Static permittivity and longitudinal speed of sound across a set of crystals of four elements

For 9 crystals of four elements, the table gives the static permittivity and longitudinal speed of sound obtained from PBEsol calculations in VASP.

```
crystal            static relative permittivity  longitudinal speed of sound (km/s)
ZrHfGe2O8 (Cm)                             12.5                               6.635
ZrWMoO8 (Cm)                               16.8                               3.259
NbAg3Te2S2 (Cmm2)                           7.2                               2.954
SrCaBrN (P2/m)                             17.0                               4.868
Mg6TeSe3S2 (P3m1)                           7.4                               4.705
TaNbIn2O8 (P2)                             19.0                               6.099
YTlTeS (C2/m)                              24.9                               3.341
Ca6As2PI3 (C2/m)                           12.6                               4.113
KNaPdH4 (I-4m2)                            10.2                               3.365
```

Between the static permittivity and the longitudinal speed of sound, no clear relation can be seen in these results.